The table lists density and mean nearest-neighbour distance for 12 crystals of space group Pnnm, calculated with PBE in SIESTA. Mean atomic mass comes from the formula, not from the calculations.

```
crystal  mean atomic mass (u)  density (g/cm³)  mean nearest-neighbour distance (Å)
CaBr2                   66.63            3.289                                 2.92
FeP2                    39.26            5.105                                 2.24
RhS2                    55.68            5.527                                 2.38
AgAs2                   85.90            6.128                                 2.57
NiCuGe2                 66.87            7.354                                 2.48
ZrMoN2                  53.80            7.923                                 2.25
RuSb2                  114.86            8.530                                 2.67
OsS2                    84.78            8.844                                 2.35
OsP2                    84.06            9.289                                 2.30
RuMoN2                  56.26            9.345                                 2.16
OsAs2                  113.36           10.584                                 2.48
OsSb2                  144.58           10.656                                 2.67
```

The mean nearest-neighbour distance is largest for CaBr2, at 2.92 Å, and smallest for RuMoN2, at 2.16 Å. As mean atomic mass rises, mean nearest-neighbour distance mostly rises too. OsAs2 and CaBr2 break the pattern. The mean atomic mass of OsAs2 is higher (113.36 u against 66.63 u), but its mean nearest-neighbour distance is smaller (2.48 Å against 2.92 Å). Mean nearest-neighbour distance rises at each step down the group: OsP2 2.30 Å, OsAs2 2.48 Å, OsSb2 2.67 Å.